**Comparing crystals that contain magnesium by transverse speed of sound, longitudinal speed of sound and elastic constant C12**

The following table holds results for 17 crystals that contain magnesium, namely their transverse speed of sound, longitudinal speed of sound and elastic constant C12. These were computed with MACE-MPA-0 in MACE 0.3.16. The mean atomic mass in the table is not a result of the calculations. It follows directly from the chemical formula.

```
crystal         structure  transverse speed of sound (km/s)  longitudinal speed of sound (km/s)  C12 (GPa)  mean atomic mass (u)
Mg3ZnSi2O8           R-3m                               5.1                                 8.7        102                 23.03
MgZnAl4O8           F-43m                               5.0                                 9.0        150                 23.26
Mg2HfSiO6              R3                               3.9                                 6.8        117                 35.12
MgSc4CdO8           F-43m                               3.8                                 7.2        108                 31.75
MgAl4HgO8           F-43m                               3.7                                 7.1        140                 32.92
MgZnO2              P-6m2                               3.3                                 6.8        139                 30.42
Mg2Zn2GeSn3O12         R3                               3.2                                 6.3        129                 40.01
Mg7V                Fm-3m                               3.1                                 5.6         36                 27.63
Mg4ZnSe5             I4/m                               3.0                                 5.1         37                 55.75
Mg7Nb               Fm-3m                               2.9                                 5.5         44                 32.88
MgZn2Cd3O6           P3m1                               2.6                                 5.5         77                 49.02
Mg4TeS3              P3m1                               2.4                                 5.1         36                 40.12
MgCo6Sn6           P6/mmm                               2.3                                 4.6         83                 83.86
Mg2Cd4Se3S3         P-3m1                               2.3                                 4.3         45                 69.28
MgPd            CsCl type                               2.2                                 4.4         77                 65.36
MgZnAl4Te8          F-43m                               1.9                                 3.8         42                 87.03
LiMg2Hg           Heusler                               1.8                                 3.4         36                 64.03
```

The 8 crystals that contain oxygen have a mean elastic constant C12 of 120 GPa, against 48 GPa for the rest. As a general tendency, the longitudinal speed of sound and the elastic constant C12 rise together: crystals whose longitudinal speed of sound is higher usually have a higher elastic constant C12.

This does not hold for Mg7V and MgPd. Although Mg7V has the higher longitudinal speed of sound of the two (5.6 km/s against 4.4 km/s), its elastic constant C12 is lower, at 36 GPa against 77 GPa. The comparison of Mg3ZnSi2O8 with MgZnO2 gives a further exception. Although Mg3ZnSi2O8 reaches a higher longitudinal speed of sound of 8.7 km/s, compared with 6.8 km/s for MgZnO2, its elastic constant C12 (102 GPa) is lower than that of MgZnO2 (139 GPa).